Calculated density of states near the Fermi level and work function of films that contain molybdenum

The following 6 films that contain molybdenum were calculated with PBEsol in SIESTA 5.4.2, and the table gives their density of states near the Fermi level and work function. Geometry relaxation had been carried out with PBE and was not repeated here.

```
crystal,crystal structure,film,DOS within 0.2 eV of the Fermi level (states/eV per atom),work function (eV)
MoSiGe(110),I4mm,7.0 Å,0.7,4.2
TiPt2Mo(100),–,"9 Å, Ti at the surface",1.2,4.4
Ni4ReMo(100),C2/m,11.5 Å,1.0,4.7
RuMo(11-20),R-3m,5.5 Å,1.3,4.1
W2MoSi6(100),C2/m,3.9 Å,1.1,4.5
MoN(11-20),WC type,8.6 Å,0.6,4.2
```

The density of states near the Fermi level and the work function show no consistent trend with respect to each other here.